Calculated distance to the site's neighbours and substitution energy for point defects in crystals that contain phosphorus

This table lists the distance to the site's neighbours and substitution energy of 11 point defects in crystals that contain phosphorus. We calculate all values with r2SCAN in the unnamed code.

| crystal | crystal structure | defect | mean distance to neighbours (Å) | substitution energy (eV) |
|---|---|---|---|---|
| TaP | I4_1md | Hf-doped, cell of 36 atoms | 2.5704 | -0.4 |
| In6As5P | P3m1 | Sb-doped, cell of 48 atoms | 2.7630 | 0.5 |
| Cu3PSe4 | I-42m | Sb-doped, cell of 40 atoms | 2.5673 | -0.1 |
| MoP | WC type | Lu-doped, cell of 36 atoms | 2.5671 | -0.2 |
| Al5GaAs3P3 | P3m1 | Zn-doped, cell of 48 atoms | 2.4200 | 1.4 |
| InTlP2 | Cm | Cd-doped, −2% biaxial strain in the (11-20) plane, cell of 36 atoms | 2.5535 | 1.0 |
| La2PN | R-3m | C-doped, +1% biaxial strain in the (0001) plane, cell of 28 atoms | 2.7841 | 3.4 |
| GaP | wurtzite | B-doped, cell of 36 atoms | 2.0683 | 1.3 |
| CaCuP | P6_3/mmc | Au-doped, cell of 24 atoms | 2.4452 | 0.0 |
| InP | zinc blende | B-doped, cell of 32 atoms | 2.0720 | 1.5 |
| CaP | P-62m | As-doped, cell of 72 atoms | 2.4153 | 0.0 |

The distance to the site's neighbours ranges from 2.0683 Å for B-doped GaP to 2.7841 Å for C-doped La2PN. In these data, the distance to the site's neighbours does not follow the substitution energy in any clear way. Each defect energy describes a neutral defect whose atoms come from or go to the pure elements.